# Results for films with (100) faces: work function and surface energy

The table below lists the work function and surface energy of 6 films with (100) faces, all calculated with PBE+D3 in CP2K 2026.2.

| crystal | crystal structure | film | work function (eV) | surface energy (J/m²) |
|---|---|---|---|---|
| LaCuSb2(100) | P4/nmm | 4.4 Å | 4.13 | 1.00 |
| CsO2(100) | I4/mmm | 6.7 Å | 3.71 | 0.31 |
| Bi2SO2(100) | I4/mmm | 5.7 Å | 4.51 | 1.05 |
| Si2Ge3C(100) | Imm2 | 7.2 Å | 4.77 | 1.03 |
| CuAuSn2(100) | Pnnm | 10.5 Å | 4.46 | 1.27 |
| CaN2(100) | I4/mmm | 9.0 Å | 2.60 | 0.85 |

The surface energy follows the work function fairly well here. In most pairs of crystals, the one with the larger work function also has the higher surface energy. One exception is worth pointing out: Si2Ge3C(100) has a larger work function than CuAuSn2(100) (4.77 eV against 4.46 eV), but its surface energy is lower, 1.03 J/m² compared with 1.27 J/m². Of all the crystals in the table, Si2Ge3C(100) has the largest work function, at 4.77 eV, and CaN2(100) the smallest work function, at 2.60 eV.